Calculated band gap and ionisation energy of films with (010) faces

For 8 films with (010) faces, the band gap and ionisation energy were calculated with PBE using VASP, and the results are collected in the table below.

\begin{tabular}{lrrrr}
\hline
crystal & crystal structure & film & band gap (eV) & ionisation energy (eV) \\
\hline
CaF2(010) & Pmc2\_1 & 8.3 Å & 5.7 & 8.0 \\
RbAuBr3(010) & C2/m & 11.2 Å & 1.0 & 6.3 \\
KYC4(010) & C2/m & 9.7 Å & 2.4 & 5.5 \\
ZnAg2SnO4(010) & C2/m & 6.4 Å & 0.5 & 5.4 \\
Ca2PbO4(010) & Pbam & 19.8 Å & 1.5 & 5.1 \\
B2AsN(010) & Cm & 8.4 Å & 0.8 & 5.1 \\
MgZnO2(010) & C2/m & 7.6 Å & 0.8 & 4.8 \\
AlIn2Cu3O6(010) & C2/m & 9.6 Å & 0.3 & 4.2 \\
\hline
\end{tabular}

There is a broad tendency for a higher ionisation energy to go with a larger band gap. Compare ZnAg2SnO4(010) with Ca2PbO4(010): the former has the higher ionisation energy, at 5.4 eV against 5.1 eV, but its band gap of 0.5 eV is smaller than the 1.5 eV of Ca2PbO4(010). For the 4 entries that contain oxygen, the mean ionisation energy comes to 4.9 eV. For all other entries it is 6.2 eV.